## Table of distance to the site's neighbours and change in volume per atom for point defects in crystals that contain sulfur

Below are 12 point defects in crystals that contain sulfur with their distance to the site's neighbours and change in volume per atom. The values come from rev-vdW-DF2 calculations run in CP2K.

```
crystal	crystal structure	defect	mean distance to neighbours (Å)	change in volume (%)
Bi2S2O	P4/nmm	12.5% Te	3.0446	5.395
ZrHfSnS6	P3m1	Bi-doped, cell of 36 atoms	3.0255	2.807
Pb3SeS2	I4/mmm	Cl-doped, cell of 30 atoms	3.1906	1.123
HfSnTe2S2	P3m1	Bi-doped, −0.5% biaxial strain in the (0001) plane, cell of 24 atoms	2.9251	1.034
TaMoS4	P-6m2	Cl-doped, cell of 24 atoms	2.5547	0.156
MoS2	R3m	Ta-doped, cell of 36 atoms	2.4425	-0.079
TiWMoS6	P3m1	4.17% As	2.5626	-0.169
In2CdS4	Ama2	Ge-doped, cell of 28 atoms	2.4442	-0.293
TaSn2Se4S2	P3m1	N-doped, cell of 36 atoms	2.0358	-0.441
Cd5HgSe5S	R3	Al-doped, cell of 24 atoms	2.4256	-0.669
CuAsS	Pnma	12.5% P	2.3396	-1.358
WS2	R3m	14.3% V	2.3656	-1.590
```

Among these crystals, Cl-doped Pb3SeS2 has the largest distance to the site's neighbours (3.1906 Å) and N-doped TaSn2Se4S2 the smallest distance to the site's neighbours (2.0358 Å). Where the change in volume per atom is larger, the distance to the site's neighbours is mostly larger too. N-doped TaSn2Se4S2 and WS2 with 14.3% V go against this. Although N-doped TaSn2Se4S2 has the larger change in volume per atom of the two (-0.441 % and -1.590 %), its distance to the site's neighbours of 2.0358 Å is smaller than the 2.3656 Å of WS2 with 14.3% V.